This table covers 17 crystals that contain platinum. It gives their volume per atom, density and formation energy, calculated with PBE. The program was GPAW.

| crystal | volume per atom (Å³) | density (g/cm³) | formation energy (eV/atom) |
|---|---|---|---|
| Ni2PtSi6 (P-3m1) | 14.6 | 6.1 | −0.343 |
| Ti2NiPtSi4 (Pm) | 14.9 | 6.4 | −0.499 |
| Pt3Si7 (Im-3m) | 16.2 | 8.0 | −0.160 |
| NaPdPtSb (P3m1) | 21.2 | 8.7 | −0.170 |
| PdPtSi2 (Pmn2_1) | 15.3 | 9.7 | −0.591 |
| TiPtSi (F222) | 15.3 | 9.8 | −0.571 |
| Mg3Ga2Pt3 (Pmm2) | 16.4 | 10.1 | −0.504 |
| PtSn2 (P31m) | 23.4 | 10.2 | −0.329 |
| Fe9NiPt2 (P4/mmm) | 12.7 | 10.4 | −0.035 |
| NiPtIr2Si4 (Pm) | 14.3 | 10.9 | −0.641 |
| PtTe (R-3m) | 23.7 | 11.3 | −0.346 |
| TiNbAl2Pt4 (P4/mmm) | 15.6 | 13.0 | −0.777 |
| AlNiPtIr (R3m) | 14.0 | 14.0 | −0.254 |
| PtWSi (Pnma) | 14.7 | 15.3 | −0.261 |
| InPt5As (P4/mmm) | 16.8 | 16.4 | −0.332 |
| HgPt5P (P4/mmm) | 16.3 | 17.5 | −0.213 |
| PdPtW6 (P4/mmm) | 15.8 | 18.5 | 0.100 |

PtTe has the largest volume per atom in the table, 23.7 Å³. Fe9NiPt2 has the smallest volume per atom, 12.7 Å³. In this table the density and the volume per atom show no clear relation. The rule is simple. Divide the mean atomic mass in u by the volume per atom in Å³. Then multiply by 1.6605. The result is the density in g/cm³. Same density, nearly: 10.1 g/cm³ for Mg3Ga2Pt3, 10.2 g/cm³ for PtSn2. The volume per atom, however, is 16.4 Å³ and 23.4 Å³.